For 9 crystals that contain phosphorus, the minimum optical phonon frequency, Debye temperature and volume per atom were calculated in UPET 0.3.1 at the PET-OMAD-S level and are listed in the table.

```
crystal    structure  min. optical phonon at Γ (cm⁻¹)  elastic Debye temperature (K)  volume per atom (Å³)
In3AsP2         Imm2                             58.4                         269.11                  26.3
Nb4As3P           Cm                            120.8                         417.59                  16.8
Al3GaP2N2       P3m1                             77.6                         521.51                  15.2
TaAl2PO8          P2                            179.9                         688.60                   9.0
TaNb2P3        P-3m1                            -71.4                         335.05                  15.9
AlSb3As3P         Pm                             47.9                         241.73                  23.0
MoP        NiAs type                            153.6                         560.61                  14.1
B6AsP5            Cm                            153.8                         875.70                  11.9
In8As7P           Pm                             35.8                         240.79                  27.9
```

Sorting by minimum optical phonon frequency roughly sorts by Debye temperature too: a higher minimum optical phonon frequency mostly goes with a higher Debye temperature. AlSb3As3P and TaNb2P3 break the pattern. AlSb3As3P has the higher minimum optical phonon frequency, 47.9 cm⁻¹ to -71.4 cm⁻¹, but its Debye temperature is lower, 241.73 K to 335.05 K.

Negative values here are imaginary frequencies rather than real ones, and they indicate that the structure is unstable in this form.